Here 9 crystals that contain zirconium are listed with density and mean nearest-neighbour distance. These values were calculated in MACE 0.3.16 with MACE-MPA-0+D3(BJ). The mean atomic mass is not a calculated result. It follows from the formula.

```
crystal	density (g/cm³)	mean nearest-neighbour distance (Å)	mean atomic mass (u)
ZrSiO4 (P-6m2)	2.128	1.710	30.55
Sr2ZrTiO6 (P4/mmm)	5.142	2.155	41.03
Sr2ZrO4 (Pbam)	5.205	2.231	47.21
ZrO2 (Pca2_1)	5.871	2.097	41.07
Zr2Hf2Se5S3 (P3m1)	6.120	2.610	85.87
Zr2HfGeO8 (P2/m)	6.420	2.016	46.80
Zr2HfGeO8 (Imm2)	6.433	1.993	46.80
ZrHf2Se6 (C2/m)	7.056	2.666	102.45
ZrHf2SiO8 (I-4)	7.819	1.888	50.36
```

The density ranges from 2.128 g/cm³ for ZrSiO4 to 7.819 g/cm³ for ZrHf2SiO8. Where the density is higher, the mean atomic mass is usually higher too. One exception is Zr2HfGeO8 (Imm2). Its density of 6.433 g/cm³ exceeds the 6.120 g/cm³ of Zr2Hf2Se5S3. Its mean atomic mass, 46.80 u, is nevertheless lower than the 85.87 u of Zr2Hf2Se5S3. Zr2Hf2Se5S3 has the heavier atoms of the two. It is still the less dense one. Its atoms take up more room, at 23.3 Å³ per atom against 12.1 Å³ for Zr2HfGeO8 (Imm2). Density is the mean atomic mass divided by the volume per atom, so this explains the difference. Split the table by whether the crystals contain hafnium. The 5 that do have a mean density of 6.770 g/cm³. The others have a mean of 4.587 g/cm³.

Not every crystal listed here is known to be makeable. Some exist only as calculated structures.